This table holds 8 crystals of three elements. Each row gives the minimum optical phonon frequency and transverse speed of sound, calculated with PET-OMat-S in UPET.

| crystal | structure | min. optical phonon at Γ (cm⁻¹) | transverse speed of sound (km/s) |
|---|---|---|---|
| TiNbSi4 | F222 | 192.2 | 4.902 |
| LiCu2H6 | P321 | 95.3 | 3.067 |
| AlRh2Ir | P4/mmm | 114.4 | 3.085 |
| GaCuSi | half-Heusler | 111.8 | 1.520 |
| CsZr2P2 | I4/mmm | 35.5 | 1.627 |
| Al4NiAg3 | R3 | 75.3 | 1.337 |
| TiTaAl4 | P2/m | 113.1 | 3.536 |
| NbVNi4 | Pmmn | 99.6 | 2.941 |

The minimum optical phonon frequency ranges from 35.5 cm⁻¹ for CsZr2P2 to 192.2 cm⁻¹ for TiNbSi4. As a rule, a higher transverse speed of sound comes with a higher minimum optical phonon frequency. The rule is a tendency, not a law. GaCuSi has a transverse speed of sound of 1.520 km/s and a minimum optical phonon frequency of 111.8 cm⁻¹. LiCu2H6 has a higher transverse speed of sound, 3.067 km/s. Its minimum optical phonon frequency, 95.3 cm⁻¹, is nonetheless lower. This pair goes against the trend.